In this experiment 6 point defects in crystals that contain molybdenum were calculated with PBE in VASP, and their maximum shift of a host atom and maximum gap near the Fermi level are set out below.

\begin{tabular}{lrrrr}
\hline
crystal & crystal structure & defect & max. shift of a host atom (Å) & max. gap near the Fermi level (eV) \\
\hline
KAlMo2O8 & P-3m1 & Mo vacancy, cell of 35 atoms & 1.810 & 0.89 \\
Li6MoGeO8 & P2 & O interstitial, cell of 33 atoms & 0.650 & 1.24 \\
SrHfMoO6 & F-43m & Li interstitial, cell of 37 atoms & 0.352 & 1.52 \\
MoS2 & – & Mo-on-S antisite, sheet, cell of 36 atoms & 0.120 & 0.66 \\
WMo2Se4S2 & – & W-on-Se antisite (next to 1 Mo and 2 W), sheet, cell of 27 atoms & 0.090 & 0.67 \\
Cr2MoSi6 & C222 & Cr-on-Mo antisite, cell of 36 atoms & 0.049 & 0.23 \\
\hline
\end{tabular}

Of the crystals in the table, the Li interstitial in SrHfMoO6 has the largest maximum gap near the Fermi level, at 1.52 eV, and the Cr-on-Mo antisite in Cr2MoSi6 the smallest, at 0.23 eV. The maximum shift of a host atom and the maximum gap near the Fermi level broadly go together: crystals whose maximum shift of a host atom is larger mostly have a larger maximum gap near the Fermi level.

An exception is the Mo vacancy in KAlMo2O8: its maximum shift of a host atom is larger than that of the Li interstitial in SrHfMoO6 (1.810 Å against 0.352 Å), yet its maximum gap near the Fermi level is smaller (0.89 eV against 1.52 eV). For the 3 crystals that contain oxygen, the mean maximum gap near the Fermi level comes to 1.22 eV. The remaining crystals average 0.52 eV.